Listing of density, density of states near the Fermi level and volume per atom for crystals of space group P4/mbm

We calculate density, density of states near the Fermi level and volume per atom for 9 crystals of space group P4/mbm with LDA, using VASP 6.6.1, and list them below. The atomic mass column needs no calculation. Each value derives from the formula.

\begin{tabular}{lrrrr}
\hline
crystal & mean atomic mass (u) & density (g/cm³) & DOS within 0.2 eV of the Fermi level (states/eV per atom) & volume per atom (Å³) \\
\hline
La3Si2 & 94.6 & 6.00 & 1.1 & 26.163 \\
Ca2Au2Pb & 136.3 & 9.70 & 0.4 & 23.327 \\
Ta3Cd2 & 153.5 & 13.97 & 0.8 & 18.256 \\
Zr3Si2 & 66.0 & 6.12 & 0.7 & 17.906 \\
Hf3Si2 & 118.3 & 11.43 & 0.7 & 17.192 \\
Ta3Ga2 & 136.5 & 14.27 & 0.3 & 15.877 \\
Sc2Ni2Sn & 65.2 & 6.82 & 0.7 & 15.873 \\
Ta3Be2 & 112.2 & 13.76 & 0.8 & 13.538 \\
SrNbO3 & 45.7 & 6.02 & 0.2 & 12.600 \\
\hline
\end{tabular}

The density is highest for Ta3Ga2, at 14.27 g/cm³, and lowest for La3Si2, at 6.00 g/cm³. As a rule, where the density is higher, the mean atomic mass is higher too. Not every pair follows the rule. The density of Sc2Ni2Sn is higher than that of La3Si2, 6.82 g/cm³ against 6.00 g/cm³, yet its mean atomic mass, 65.2 u, is lower than that of La3Si2, 94.6 u. A larger volume per atom makes La3Si2 the less dense of the two. It amounts to 26.163 Å³, compared with 15.873 Å³ for Sc2Ni2Sn. This more than offsets the heavier atoms, since density is mean atomic mass over volume per atom. Ta3Be2 and Ca2Au2Pb likewise go against the tendency. The density of Ta3Be2 is higher (13.76 g/cm³ against 9.70 g/cm³), while its mean atomic mass is lower (112.2 u against 136.3 u for Ca2Au2Pb). Ca2Au2Pb has the heavier atoms but is still less dense than Ta3Be2. Its atoms take up more room, 23.327 Å³ against 13.538 Å³. Density is mean atomic mass over volume per atom, so the larger volume accounts for the difference. The mean density is 14.00 g/cm³ for the 3 crystals that contain tantalum and 7.68 g/cm³ for all others. With almost equal densities (6.00 g/cm³ and 6.02 g/cm³), La3Si2 and SrNbO3 still differ clearly in mean atomic mass: 94.6 u against 45.7 u.